# Table of minimum direct gap and ionisation energy for films with (010) faces

Listed below are 16 films with (010) faces with their minimum direct gap and ionisation energy. These are calculated values, obtained with PBEsol in GPAW. The structures were not relaxed in these calculations but had been relaxed with PBE before.

\begin{tabular}{lrrrr}
\hline
crystal & crystal structure & film & minimum direct gap (eV) & ionisation energy (eV) \\
\hline
Au2O3(010) & Fdd2 & 13.0 Å & 0.2 & 6.176 \\
Ga2InAs3(010) & Imm2 & 18.7 Å & 0.5 & 4.799 \\
NaCuO2(010) & C2/m & 8.3 Å & 0.6 & 4.173 \\
Al2Ga2AsN3(010) & Cm & 8.4 Å & 0.9 & 4.890 \\
Cd3TeSeS(010) & Imm2 & 11.1 Å & 1.0 & 5.437 \\
GeSn(010) & Imm2 & 6.6 Å, H-capped & 1.0 & 4.480 \\
GaIn2Sb2As(010) & Cm & 4.5 Å & 1.5 & 4.854 \\
Ta2O5(010) & Cmmm & 19.7 Å & 1.7 & 5.686 \\
AlBN2(010) & Cm & 5.3 Å & 1.9 & 5.038 \\
MgV2O6(010) & C2/m & 6.9 Å & 2.8 & 7.545 \\
TeO2(010) & P2\_12\_12\_1 & 10.2 Å & 2.8 & 5.324 \\
CaV2O6(010) & C2/m & 7.3 Å & 2.8 & 7.218 \\
SiGeO4(010) & P2\_1/c & 4.4 Å & 3.0 & 8.498 \\
Si2N2O(010) & Cmc2\_1 & 11.1 Å & 3.2 & 6.610 \\
ZrHfO4(010) & Pmmn & 3.6 Å & 3.7 & 6.270 \\
HfTiO4(010) & P2\_1/m & 3.6 Å & 4.0 & 7.847 \\
\hline
\end{tabular}

Of the crystals in the table, SiGeO4(010) has the highest ionisation energy, at 8.498 eV, and NaCuO2(010) has the lowest ionisation energy, at 4.173 eV. Crystals with a larger minimum direct gap tend, on the whole, to have a higher ionisation energy as well. For GaIn2Sb2As(010) and Au2O3(010) the tendency is reversed. The minimum direct gap is 1.5 eV for GaIn2Sb2As(010) and 0.2 eV for Au2O3(010), while the ionisation energy is 4.854 eV and 6.176 eV, so that the ionisation energy of GaIn2Sb2As(010) is lower despite its larger minimum direct gap. Likewise, ZrHfO4(010) has a larger minimum direct gap than MgV2O6(010), at 3.7 eV against 2.8 eV, but a lower ionisation energy, at 6.270 eV against 7.545 eV. Taking separately the 10 crystals that contain oxygen, I find a mean ionisation energy of 6.535 eV, compared with 4.916 eV for the other crystals.